The values in this table were calculated, not taken from elsewhere: density and volume per atom for 11 crystals of three elements, from r2SCAN+SOC runs in the unnamed code.

\begin{tabular}{lrrr}
\hline
crystal & structure & density (g/cm³) & volume per atom (Å³) \\
\hline
AlGaC & half-Heusler & 4.38 & 13.7 \\
La3ScO & Pm-3m & 5.89 & 26.9 \\
In2Ni3Ag & P6/mmm & 8.52 & 16.7 \\
Ga3In2As5 & C2 & 5.43 & 24.9 \\
ScAgSe2 & I-42d & 4.67 & 27.6 \\
InRu2W & Heusler & 13.41 & 15.5 \\
SrNi2Ge2 & I4/mmm & 6.52 & 17.8 \\
AlInC & half-Heusler & 5.18 & 16.4 \\
InAuSn2 & P-3m1 & 8.69 & 26.2 \\
Cd2TeSe & R3m & 5.60 & 32.0 \\
AlAgTe2 & I-42d & 5.27 & 30.7 \\
\hline
\end{tabular}

InRu2W had the highest density in the table (13.41 g/cm³), and AlGaC had the lowest density (4.38 g/cm³). There was no clear trend between the density and the volume per atom in this set. I computed density as the mean atomic mass in u over the volume per atom in Å³, times 1.6605 to convert to g/cm³. In2Ni3Ag and InAuSn2 had nearly the same density (8.52 g/cm³ and 8.69 g/cm³) but clearly different volume per atom: 16.7 Å³ against 26.2 Å³.